Below are the minimum direct gap, ionisation energy and electron affinity of 8 films that contain arsenic. None of these numbers are measured. They come from LAK calculations done in VASP. Before these calculations, the structures had been relaxed with a different method, r2SCAN.

\begin{tabular}{lrrrrr}
\hline
crystal & crystal structure & film & minimum direct gap (eV) & ionisation energy (eV) & electron affinity (eV) \\
\hline
In3As2P(100) & Imm2 & 8.5 Å & 1.5 & 5.33 & 3.8 \\
MgBe2As2(11-20) & P-3m1 & 7.5 Å & 1.6 & 5.00 & 3.5 \\
Al5SbAs2P2(010) & Imm2 & 8.1 Å & 1.6 & 5.11 & 4.0 \\
BAs(110) & zinc blende & 15.2 Å & 1.9 & 5.37 & 4.6 \\
GaIn4As5(11-20) & R3m & 4.2 Å & 2.0 & 5.36 & 3.5 \\
Al2AsP(11-20) & R3m & 7.9 Å & 2.1 & 5.92 & 4.0 \\
AlAs(10-10) & wurtzite & 6.9 Å & 2.5 & 5.70 & 3.6 \\
RbAsF6(11-20) & R-3 & 7.6 Å & 6.8 & 10.05 & 3.3 \\
\hline
\end{tabular}

In most cases, a crystal whose minimum direct gap is larger also has an ionisation energy that is higher. MgBe2As2(11-20) and In3As2P(100) are a case where the trend breaks. Although MgBe2As2(11-20) has the larger minimum direct gap, at 1.6 eV versus 1.5 eV, its ionisation energy is lower, at 5.00 eV versus 5.33 eV. RbAsF6(11-20) has the highest ionisation energy, at 10.05 eV, while MgBe2As2(11-20) has the lowest, at 5.00 eV.